We begin with a table of 10 crystals of space group P2_1 and their volume per atom and density of states near the Fermi level. The values come from calculations with r2SCAN, carried out in VASP. The mean atomic mass in the table is not a result of the calculations. It follows directly from the formula.

```
crystal   volume per atom (Å³)  DOS within 0.2 eV of the Fermi level (states/eV per atom)  mean atomic mass (u)
Ni2SiGe                 11.953                                                       0.33                    55
GaRu2Bi                 16.782                                                       0.62                   120
Al2CoNi                 11.871                                                       0.73                    43
IrMoGe2                 15.196                                                       0.60                   108
CoPtSiGe                13.513                                                       0.42                    89
InNi2Sb                 16.300                                                       0.41                    88
CoPdSi2                 12.245                                                       0.40                    55
NiPdSi2                 12.716                                                       0.27                    55
CoNiSi2                 10.758                                                       0.39                    43
CoPtSi2                 12.520                                                       0.37                    78
```

Among the crystals in the table, GaRu2Bi has the largest volume per atom (16.782 Å³), and CoNiSi2 has the smallest volume per atom (10.758 Å³). If we compare the mean atomic mass with the volume per atom, we see a general tendency for a higher mean atomic mass to come with a larger volume per atom. IrMoGe2 and InNi2Sb are one example that goes against this tendency. IrMoGe2 has the higher mean atomic mass (108 u against 88 u), but its volume per atom is smaller: 15.196 Å³ against 16.300 Å³. The series CoNiSi2 10.758 Å³, CoPdSi2 12.245 Å³, CoPtSi2 12.520 Å³ differs in a single element, taken further down the same group each time. Along it the volume per atom grows at every step.